### Tungsten vacancies: outward shift of the neighbours, defect formation energy and density of states near the Fermi level

The table lists outward shift of the neighbours, defect formation energy and density of states near the Fermi level for 13 tungsten vacancies. All values were obtained from PBEsol calculations in the unnamed plane-wave code.

```
crystal    crystal structure                                            defect  mean outward shift of neighbours (Å)  defect formation energy (eV)  DOS within 0.4 eV of the Fermi level (states/eV per atom)
V4W3                  I4/mmm        W vacancy (14-fold site), cell of 34 atoms                                 −0.03                           3.7                                                        1.1
Co3W                P6_3/mmc                       W vacancy, cell of 23 atoms                                 −0.04                           3.9                                                        1.1
Ta3W2                   Fmmm                       W vacancy, cell of 34 atoms                                 −0.03                           4.1                                                        0.9
Ta4Ru3W               I4/mmm                       W vacancy, cell of 31 atoms                                 −0.07                           1.8                                                        0.8
TaWMo                   I4mm                       W vacancy, cell of 26 atoms                                 −0.02                           4.1                                                        0.6
NbW3                  P4/mmm         W vacancy (next to 8 W), cell of 31 atoms                                 −0.02                           4.9                                                        0.6
V3Al2WC2                P3m1                       W vacancy, cell of 31 atoms                                 −0.09                           2.2                                                        0.5
W2B                   I4/mcm                       W vacancy, cell of 23 atoms                                 −0.04                           2.4                                                        0.5
NbW2Se3S3                  –  W vacancy (site 2 of 2), sheet, cell of 26 atoms                                 −0.03                           5.3                                                        0.5
HfNbW2O8                P2/m                       W vacancy, cell of 23 atoms                                  0.12                           0.7                                                        0.3
WSiGe                   C2/m                       W vacancy, cell of 35 atoms                                 −0.05                           2.3                                                        0.2
WSnO4                 I4_1md                       W vacancy, cell of 23 atoms                                  0.32                           1.8                                                        0.2
W3MoSi8                 P2/m         W vacancy (site 2 of 2), cell of 23 atoms                                 −0.06                           3.3                                                        0.1
```

Across these crystals, defect formation energy does not follow outward shift of the neighbours in any evident way. Here the defects carry no charge, and their energies assume atoms are exchanged with the pure elements.